# Crystals of space group Imma: band gap and volume per atom from calculation

For 15 crystals of space group Imma, the band gap and volume per atom were calculated with r2SCAN in the unnamed code, and the table gathers the results.

```
crystal    band gap (eV)  volume per atom (Å³)
InAg                 0.0                  21.0
NbCoCu               0.0                  13.3
LaAg2                0.0                  24.3
HfWS4                0.0                  20.3
TaAlCu               0.0                  14.3
YAl4                 0.0                  18.9
Sn3PbSeS3            0.0                  25.8
HfSnTe4              0.0                  33.4
LiBiTeO6             0.8                  15.4
Ta2ZnCdO7            2.4                  12.4
LiPTeO6              2.6                  11.5
LiWAsO6              2.9                  13.2
BaHfTi2O7            3.0                  12.3
KNbWO6               3.2                  15.4
Na2AlNiF7            3.4                  11.7
```

As a rule, though not without exceptions, the band gap is smaller where the volume per atom is larger. KNbWO6 and Ta2ZnCdO7 do not fit the pattern. The volume per atom of KNbWO6, 15.4 Å³, is larger than that of Ta2ZnCdO7, 12.4 Å³, but its band gap is larger: 3.2 eV versus 2.4 eV.